**Crystals that contain copper compared by band gaps**

Calculated values only: band gaps of 6 crystals that contain copper, obtained with FLEUR MaX-R8.1 at the PW91 level. Structures used here were first relaxed at the PBE level. Unlike the other columns, the mean atomic mass needs no calculation, only the formula.

| crystal | structure | mean atomic mass (u) | band gap (eV) |
|---|---|---|---|
| Zn2CuAu | Heusler | 97.82 | 0.000 |
| Zn4CuRu | P6/mmm | 71.02 | 0.000 |
| BaCu2PBr | I4mm | 75.06 | 0.180 |
| ScInCu2O4 | P-3m1 | 43.86 | 0.619 |
| Li2TiCu2S4 | Cm | 35.23 | 1.517 |
| Cu3Bi2 | P-3m1 | 121.72 | 0.000 |

Broadly, where the band gap is larger, the mean atomic mass is lower. Not every pair fits. BaCu2PBr has 0.180 eV for the band gap and Zn4CuRu has 0.000 eV, but the mean atomic mass of BaCu2PBr (75.06 u) is higher than that of Zn4CuRu (71.02 u).